### Band gap and formation energy in crystals that contain cadmium

The band gap and formation energy of 17 crystals that contain cadmium were calculated with PBEsol, using GPAW, and are collected in the table.

| crystal | band gap (eV) | formation energy (eV/atom) |
|---|---|---|
| Cd3TeS2 (I-4m2) | 0.51 | −0.52 |
| ZnCdSiTe4 (Ama2) | 1.33 | −0.21 |
| CdHgSeS (R3m) | 0.00 | −0.40 |
| CdSnBiSb (R3m) | 0.00 | 0.06 |
| Be3Cd3SeS5 (Cm) | 1.79 | −0.73 |
| MgCdPt4 (P-6) | 0.00 | −0.40 |
| Al4CdCo (Pmma) | 0.00 | −0.18 |
| K3Mg2CdF9 (P-3m1) | 5.31 | −2.99 |
| CdSb2 (P2_1/m) | 0.00 | 0.07 |
| CsCd13 (Fm-3c) | 0.00 | −0.07 |
| CdZnS2 (P-3m1) | 0.60 | −0.51 |
| InCdAgSe3 (Cc) | 0.00 | −0.42 |
| LiCdP (half-Heusler) | 0.63 | −0.47 |
| Cd2AsBr (P3m1) | 0.00 | −0.31 |
| NaLi5CdBr8 (Immm) | 3.21 | −1.54 |
| CdPb2SeS2 (P-3m1) | 0.46 | −0.52 |
| InCdGe (half-Heusler) | 0.00 | 0.15 |

A higher formation energy generally goes with a smaller band gap in this set. ZnCdSiTe4 and InCdAgSe3 run counter to this trend. The formation energy is −0.21 eV/atom for ZnCdSiTe4 and −0.42 eV/atom for InCdAgSe3, whereas the band gap is 1.33 eV and 0.00 eV, so that the band gap of ZnCdSiTe4 is larger despite its higher formation energy. Among the entries, the highest formation energy belongs to InCdGe, at 0.15 eV/atom, and the lowest to K3Mg2CdF9, at −2.99 eV/atom.